Calculated effective hole masses for crystals that contain aluminium

The workflow computed effective hole masses for 13 crystals that contain aluminium. It used r2SCAN+rVV10 as the method and VASP as the program. The results are collected in the following table. The crystal structures were relaxed beforehand with PBEsol. The column for mean atomic mass does not come from the calculations. It is derived from the formula of each crystal.

\begin{tabular}{lrr}
\hline
crystal & hole mass (mₑ) & mean atomic mass (u) \\
\hline
AlGaAg2Te4 (I-4) & 0.224 & 102.9 \\
AlAgTe2 (I-42d) & 0.301 & 97.5 \\
AlGa5Sb6 (P3m1) & 0.096 & 92.2 \\
AlIn3SbAs3 (Pmm2) & 0.084 & 89.7 \\
AlGa4As5 (I-4) & 0.144 & 68.0 \\
Al4Sb2AsP (Cm) & 0.251 & 57.2 \\
AlGa2AsP2 (P3m1) & 0.252 & 50.5 \\
AlGa3AsP3 (Cm) & 0.230 & 50.5 \\
InAlN2 (R3m) & 0.410 & 42.5 \\
Al2AsP (R3m) & 0.336 & 40.0 \\
AlGa5N6 (P3m1) & 0.550 & 38.3 \\
ScAlN2 (P3m1) & 0.469 & 25.0 \\
ScAl3O6 (P-3m1) & 0.838 & 22.2 \\
\hline
\end{tabular}

The effective hole mass ranges from 0.084 mₑ for AlIn3SbAs3 to 0.838 mₑ for ScAl3O6. The effective hole mass and the mean atomic mass mostly move in opposite directions. Where the effective hole mass is larger, the mean atomic mass is usually lower. Compare AlGaAg2Te4 with AlIn3SbAs3. The effective hole mass is 0.224 mₑ for AlGaAg2Te4 and 0.084 mₑ for AlIn3SbAs3, so it is larger for AlGaAg2Te4. The mean atomic mass is 102.9 u for AlGaAg2Te4 and 89.7 u for AlIn3SbAs3, which is higher for AlGaAg2Te4. A further exception concerns AlAgTe2 and AlGa4As5. Of the two, AlAgTe2 has the larger effective hole mass: 0.301 mₑ compared with 0.144 mₑ. Yet the mean atomic mass of AlAgTe2 is higher than that of AlGa4As5: 97.5 u compared with 68.0 u. The mean effective hole mass is 0.144 mₑ for the 3 crystals that contain antimony and 0.375 mₑ for all others.